### Computed density and shortest interatomic distance for crystals of space group Cmcm that contain oxygen

For 6 crystals of space group Cmcm that contain oxygen, the density and shortest interatomic distance were calculated with PBEsol using the unnamed plane-wave code. The results are tabulated below.

```json
[
  {"crystal": "CaIrO3", "density (g/cm³)": 8.37, "shortest distance (Å)": 1.96},
  {"crystal": "Ga2O3", "density (g/cm³)": 6.73, "shortest distance (Å)": 1.95},
  {"crystal": "Ti3O5", "density (g/cm³)": 4.12, "shortest distance (Å)": 1.88},
  {"crystal": "SrCuO2", "density (g/cm³)": 5.43, "shortest distance (Å)": 1.88},
  {"crystal": "TiAl2O5", "density (g/cm³)": 3.71, "shortest distance (Å)": 1.83},
  {"crystal": "NaOH", "density (g/cm³)": 2.13, "shortest distance (Å)": 0.97}
]
```

The largest shortest interatomic distance in the table was found for CaIrO3, at 1.96 Å. The smallest shortest interatomic distance was that of NaOH, at 0.97 Å. The table showed a tendency for the shortest interatomic distance to be larger in crystals whose density was higher.